# Ionisation energy and minimum direct gap of films with (001) faces

The table lists the ionisation energy and minimum direct gap of 9 films with (001) faces. All values were calculated with PBE+D3(BJ) in VASP. The crystal structures were relaxed with PBEsol beforehand.

```
crystal       crystal structure              film  ionisation energy (eV)  minimum direct gap (eV)
Ge(001)                 diamond  15.6 Å, H-capped                   4.480                    0.710
Na3AlP2(001)               Ibam             6.7 Å                   4.004                    1.014
Ba2PbO4(001)             I4/mmm             6.6 Å                   3.711                    1.893
ZnO(001)              rock salt             6.4 Å                   5.033                    2.276
Na3PS4(001)               I-43m            13.8 Å                   5.753                    2.436
SiGeO4(001)                  C2            19.0 Å                   8.253                    2.818
SrMgO2(001)                Pnma            10.8 Å                   5.535                    2.920
SiO2(001)              P4_32_12             7.0 Å                   8.084                    3.547
KCl(001)              rock salt            12.4 Å                   6.223                    5.054
```

In most cases, a larger minimum direct gap goes with a higher ionisation energy. Compare Ba2PbO4(001) with Ge(001). The minimum direct gap of Ba2PbO4(001) is larger, at 1.893 eV against 0.710 eV. But its ionisation energy is lower, at 3.711 eV against 4.480 eV.